Data set: crystals of space group I4/mmm and their Poisson's ratio, transverse speed of sound and volume per atom

We consider 14 crystals of space group I4/mmm. For each of them, Poisson's ratio, transverse speed of sound and volume per atom were calculated with PET-OMat-S, using UPET 0.3.1.

```
crystal     Poisson's ratio  transverse speed of sound (km/s)  volume per atom (Å³)
HfBe12                 0.10                              5.64                   9.0
Ti2VCN2                0.23                              5.63                   9.5
HfCr2N3                0.29                              3.32                  10.0
Zr2TaN3                0.32                              3.36                  11.7
Zr2Hf2NbN5             0.29                              3.55                  11.7
Cr2Ga                  0.23                              3.37                  12.6
YSc2N3                 0.19                              5.27                  12.7
NbSi2                  0.24                              4.27                  14.9
AlMo2                  0.32                              3.11                  15.6
BaZn2B2                0.22                              2.67                  17.4
VAg8                   0.38                              1.54                  17.7
AgSn3                  0.46                              0.82                  25.3
MgPb2Te2Se             0.24                              1.77                  31.8
K6SeS2                 0.29                              2.06                  36.1
```

For AgSn3 the Poisson's ratio is 0.46, the highest value in the table. For HfBe12 it is 0.10, the lowest value. Next we compare the transverse speed of sound with the Poisson's ratio. Crystals with a higher transverse speed of sound mostly have a lower Poisson's ratio. Zr2TaN3 and MgPb2Te2Se run against this tendency. Although Zr2TaN3 has the higher transverse speed of sound (3.36 km/s, compared with 1.77 km/s for MgPb2Te2Se), its Poisson's ratio of 0.32 is higher than the 0.24 of MgPb2Te2Se. We find the same kind of exception for Zr2Hf2NbN5 and BaZn2B2. Here Zr2Hf2NbN5 has the higher transverse speed of sound, 3.55 km/s compared with 2.67 km/s. Its Poisson's ratio should then follow the tendency. Instead, the Poisson's ratio of Zr2Hf2NbN5 is higher, at 0.29 compared with 0.22 for BaZn2B2. The calculations describe the crystals, but not whether they can be made. Some of these crystals have never existed outside of calculations.